This entry collects elastic constant C11, Poisson's ratio, elastic constant C13 and elastic constant C44 of 9 crystals of space group P4/mmm that contain iridium, each obtained with SevenNet-l3i5 in SevenNet.

| crystal | C11 (GPa) | Poisson's ratio | C13 (GPa) | C44 (GPa) |
|---|---|---|---|---|
| CuIr | 326 | 0.4329 | 194.6 | 77.5 |
| Ga2Ir | 227 | 0.4106 | 104.8 | 21.3 |
| Sc2V2CuIr | 142 | 0.3799 | 105.2 | 42.8 |
| TaCuIr2 | 386 | 0.3732 | 259.5 | 89.8 |
| TaCo2Ir | 342 | 0.3685 | 191.8 | 89.1 |
| NbRhIr2 | 387 | 0.3604 | 244.9 | 106.0 |
| Ti2MnIr | 227 | 0.3603 | 132.3 | 62.0 |
| FeNiIr2 | 417 | 0.3344 | 231.3 | 137.3 |
| Al2CoIr | 287 | 0.3253 | 183.0 | 106.8 |

The elastic constant C13 tends to follow the elastic constant C11: a higher elastic constant C11 usually comes with a higher elastic constant C13. The tendency does not hold for FeNiIr2 and TaCuIr2. With a higher elastic constant C11 (417 GPa against 386 GPa), FeNiIr2 still has a lower elastic constant C13 (231.3 GPa against 259.5 GPa). The elastic constants C11 span 142 GPa (Sc2V2CuIr) to 417 GPa (FeNiIr2).